**Results for crystals that contain germanium: net spin moments per atom**

Below, the net spin moments per atom are listed for 9 crystals that contain germanium. These values were obtained from calculations with PBE in GPAW. Before these calculations, the structures were relaxed with LDA. The mean atomic mass in the table was not calculated but follows from the formula of each crystal.

```
crystal	mean atomic mass (u)	net moment per atom (μB)
Mn2Co4GeSb (R-3m)	67.5	1.369
MnPdGe (P-62m)	78.0	1.092
Mn3Pd3SiGe2 (P-62m)	73.0	1.043
Mn3Pd3Si2Ge (P-6)	68.1	1.026
Mn2Al2GePb (P4mm)	73.9	0.554
CrGa4Fe2WGe4 (I-42m)	76.4	0.422
Ga4Fe2WMoGe4 (I-42m)	80.1	0.404
NbGa4Fe2WGe4 (I-42m)	79.8	0.307
CoGeBi2O6 (R3)	64.6	0.300
```

The largest net spin moment per atom in the table is found for Mn2Co4GeSb (1.369 μB), and the smallest for CoGeBi2O6 (0.300 μB). Within this table, the net spin moment per atom gives no clear indication of the mean atomic mass. For the 5 crystals that contain manganese, the mean net spin moment per atom is 1.017 μB. For the remaining ones, it is 0.358 μB.

It should be kept in mind that these calculations do not establish whether every crystal listed can be made. Some are known only on paper.